The table lists 15 nitrogen vacancies in crystals that contain nitrogen with their maximum shift of a host atom, defect formation energy and outward shift of the neighbours. All values were calculated with MACE-MPA-0 in MACE.

```
crystal	crystal structure	defect	max. shift of a host atom (Å)	defect formation energy (eV)	mean outward shift of neighbours (Å)
Ga6AsN5	P3m1	N vacancy (site 2 of 5), cell of 35 atoms	0.917	1.9	-0.22
Nb3Ga3N8	P-6	N vacancy (next to 3 Ga), cell of 27 atoms	0.278	1.1	-0.19
Ga3In2N5	C2	N vacancy (site 2 of 3), cell of 29 atoms	0.272	2.0	-0.11
Si9Ge3N16	P1	N vacancy (site 7 of 16), cell of 27 atoms	0.239	3.8	-0.10
TaWMo2N4	P3m1	N vacancy (next to 1 Mo and 3 Ta), cell of 31 atoms	0.238	1.9	-0.15
Ge2SiN4	R3m	N vacancy (site 3 of 4), cell of 27 atoms	0.229	2.3	0.02
GaIn5N6	P3m1	N vacancy (site 2 of 6), cell of 35 atoms	0.132	1.1	-0.13
Sc4AlN5	C2/m	N vacancy (next to 6 Sc), cell of 29 atoms	0.117	3.5	0.10
Si2Ge3SnN8	Pm	N vacancy (site 8 of 8), cell of 27 atoms	0.108	2.1	-0.04
Zr2Ti2CN3	R3m	N vacancy (next to 6 Ti), cell of 31 atoms	0.101	2.7	0.09
Zr4CN3	Pmmm	N vacancy (site 1 of 2), cell of 31 atoms	0.083	3.2	0.06
ZrHf3CN3	Pmm2	N vacancy (site 2 of 3), cell of 31 atoms	0.065	3.7	0.03
W5MoN6	Pmm2	N vacancy (site 3 of 4), cell of 23 atoms	0.063	1.3	-0.05
Ti2AlN	P6_3/mmc	N vacancy, cell of 31 atoms	0.034	4.4	0.03
NbN	I4_1md	N vacancy, cell of 35 atoms	0.033	3.1	0.01
```

Of all crystals in the table, the N vacancy in Sc4AlN5 has the largest outward shift of the neighbours and the N vacancy in Ga6AsN5 the smallest. In general, a larger outward shift of the neighbours goes with a higher defect formation energy. The N vacancy in Zr2Ti2CN3 and the N vacancy in Si9Ge3N16 break the tendency. With 0.09 Å, the N vacancy in Zr2Ti2CN3 has a larger outward shift of the neighbours than the N vacancy in Si9Ge3N16, which has -0.10 Å. Yet the defect formation energy of the N vacancy in Zr2Ti2CN3, 2.7 eV, is lower than that of the N vacancy in Si9Ge3N16, 3.8 eV. Likewise, the N vacancy in GaIn5N6 and the N vacancy in Ga6AsN5 run against the tendency. For the N vacancy in GaIn5N6, the outward shift of the neighbours is -0.13 Å and the defect formation energy is 1.1 eV. For the N vacancy in Ga6AsN5, the values are -0.22 Å and 1.9 eV. So the N vacancy in GaIn5N6 has the larger outward shift of the neighbours but the lower defect formation energy. The 4 crystals that contain gallium have a mean outward shift of the neighbours of -0.16 Å. The others have a mean of 0.00 Å.

All defects here are neutral. The energies refer to exchange of atoms with the pure elements.